## Minimum direct gaps of crystals of space group P4/mmm that contain oxygen

Below are minimum direct gaps for 6 crystals of space group P4/mmm that contain oxygen. The values come from r2SCAN calculations run in GPAW 26.7.0. No calculation went into the mean atomic mass. It is taken from the formula.

```
crystal     mean atomic mass (u)  minimum direct gap (eV)
Mg3ZnO4                    25.29                     4.41
La2ScAlO6                  44.58                     3.43
TaHO2                      53.49                     1.97
Ti3SnPb2O9                 54.71                     1.60
HfSnO4                     60.20                     1.57
LaTaPb2O6                  83.03                     0.29
```

Minimum direct gap and mean atomic mass put the crystals in exactly opposite orders. The minimum direct gap ranges from 0.29 eV for LaTaPb2O6 to 4.41 eV for Mg3ZnO4.

Such calculations leave open whether all of these crystals can be made. Some of them exist only on paper.